## The Young's modulus, Debye temperature and longitudinal speed of sound of crystals of space group I-4 that contain arsenic

For 15 crystals of space group I-4 that contain arsenic we compute the Young's modulus, Debye temperature and longitudinal speed of sound with MACE-MPA-0, using MACE, and collect the results in the table below.

```
crystal,Young's modulus (GPa),elastic Debye temperature (K),longitudinal speed of sound (km/s)
BAsO4,95.2,495,5.5
Al4SbAs2P,91.7,363,5.9
Be2GeSnAs4,90.5,321,4.8
AlGa4As5,87.0,307,4.9
Al4Sb2AsP,83.3,332,5.4
Mg2SiGeAs4,59.2,278,4.9
In4SbAs2P,53.0,210,3.9
BeCdSnPbAs4,52.9,206,3.7
MgCdGe2As4,52.7,232,4.2
ZnCdSn2As4,50.9,208,3.9
Al4AsP3O16,50.5,405,4.9
Al2AsPO8,49.1,384,4.7
Al4As3PO16,45.1,353,4.4
MgHgSn2As4,35.7,169,3.4
MgHgPb2As4,25.7,129,3.0
```

BAsO4 shows the highest Young's modulus in the table (95.2 GPa), while MgHgPb2As4 shows the lowest (25.7 GPa). As a rule, though not without exception, the crystals with the higher longitudinal speed of sound also show the higher Young's modulus. Al4AsP3O16 and In4SbAs2P depart from the trend. With a longitudinal speed of sound of 4.9 km/s, Al4AsP3O16 exceeds In4SbAs2P (3.9 km/s), yet the Young's modulus of Al4AsP3O16, 50.5 GPa, is lower than that of In4SbAs2P, 53.0 GPa. If we separate the 4 crystals that contain magnesium from the rest, their mean Young's modulus is 43.3 GPa, against 68.1 GPa for the remainder.